### Crystals of space group C2/m: bulk modulus, maximum zone-centre phonon frequency without LO shift and volume per atom

The table lists bulk modulus, maximum zone-centre phonon frequency without LO shift and volume per atom for 13 crystals of space group C2/m, all computed with PET-OMAD-S in UPET 0.3.1.

```json
[
  {"crystal": "Ti5NbN6", "bulk modulus (GPa)": 274, "max. phonon at Γ, no LO shift (cm⁻¹)": 618.41, "volume per atom (Å³)": 9.5},
  {"crystal": "Cu2AuSn3", "bulk modulus (GPa)": 86, "max. phonon at Γ, no LO shift (cm⁻¹)": 228.95, "volume per atom (Å³)": 19.6},
  {"crystal": "NbWSi4", "bulk modulus (GPa)": 185, "max. phonon at Γ, no LO shift (cm⁻¹)": 380.81, "volume per atom (Å³)": 13.9},
  {"crystal": "ZrHf5N6", "bulk modulus (GPa)": 261, "max. phonon at Γ, no LO shift (cm⁻¹)": 567.45, "volume per atom (Å³)": 11.4},
  {"crystal": "Ba2Nb2O7", "bulk modulus (GPa)": 51, "max. phonon at Γ, no LO shift (cm⁻¹)": 870.26, "volume per atom (Å³)": 20.1},
  {"crystal": "AgAu4", "bulk modulus (GPa)": 147, "max. phonon at Γ, no LO shift (cm⁻¹)": 147.05, "volume per atom (Å³)": 16.9},
  {"crystal": "Ta4NbC5", "bulk modulus (GPa)": 301, "max. phonon at Γ, no LO shift (cm⁻¹)": 671.40, "volume per atom (Å³)": 11.0},
  {"crystal": "Ta2WMo2", "bulk modulus (GPa)": 235, "max. phonon at Γ, no LO shift (cm⁻¹)": 228.61, "volume per atom (Å³)": 16.2},
  {"crystal": "Y2Sc5N7", "bulk modulus (GPa)": 188, "max. phonon at Γ, no LO shift (cm⁻¹)": 643.27, "volume per atom (Å³)": 12.1},
  {"crystal": "CdSn5S6", "bulk modulus (GPa)": 59, "max. phonon at Γ, no LO shift (cm⁻¹)": 221.47, "volume per atom (Å³)": 23.0},
  {"crystal": "Ta3Mo4", "bulk modulus (GPa)": 227, "max. phonon at Γ, no LO shift (cm⁻¹)": 263.43, "volume per atom (Å³)": 16.2},
  {"crystal": "Mg5Cd", "bulk modulus (GPa)": 39, "max. phonon at Γ, no LO shift (cm⁻¹)": 255.04, "volume per atom (Å³)": 21.6},
  {"crystal": "Ta2Nb3WC6", "bulk modulus (GPa)": 295, "max. phonon at Γ, no LO shift (cm⁻¹)": 683.34, "volume per atom (Å³)": 10.9}
]
```

Ta4NbC5 tops the table in bulk modulus with 301 GPa, while Mg5Cd sits at the bottom with 39 GPa. The bulk modulus and the volume per atom tend to move in opposite directions: higher bulk modulus, smaller volume per atom. Compare Ta4NbC5 and Ti5NbN6: the bulk modulus of Ta4NbC5 is higher (301 GPa against 274 GPa), while its volume per atom is larger (11.0 Å³ against 9.5 Å³). For the 4 entries that contain tantalum, the bulk modulus averages 264 GPa. The remaining ones average 143 GPa.